# Data memo: bulk modulus and Poisson's ratio of crystals that contain ruthenium

The table lists the bulk modulus and Poisson's ratio of 12 crystals that contain ruthenium, calculated with PET-OMat-S in UPET 0.3.1.

| crystal | structure | bulk modulus (GPa) | Poisson's ratio |
|---|---|---|---|
| TaRu6W | P4/mmm | 276 | 0.2887 |
| Hf3Ru3BiP2 | P-6 | 161 | 0.3265 |
| Al5CoNi2PtRu | Amm2 | 172 | 0.3181 |
| TaCoAgRu | Pmmm | 201 | 0.2802 |
| CoCu2Ru | P3m1 | 169 | 0.3045 |
| Ru2SiGe | P2_1/m | 193 | 0.3020 |
| LaMnRuSi2 | I-4m2 | 115 | 0.2491 |
| Al6NiRu | P-6m2 | 125 | 0.3379 |
| Al4NiPtIrRu | Pmmm | 191 | 0.3060 |
| Fe2PdRu | Pmmm | 120 | 0.2034 |
| RuMoN2 | P-3m1 | 307 | 0.3340 |
| Ru3OsP8 | C2/m | 193 | 0.2181 |

Of all entries, RuMoN2 has the highest bulk modulus (307 GPa). The lowest belongs to LaMnRuSi2 (115 GPa). Sorting by Poisson's ratio gives no clear ordering of the bulk modulus.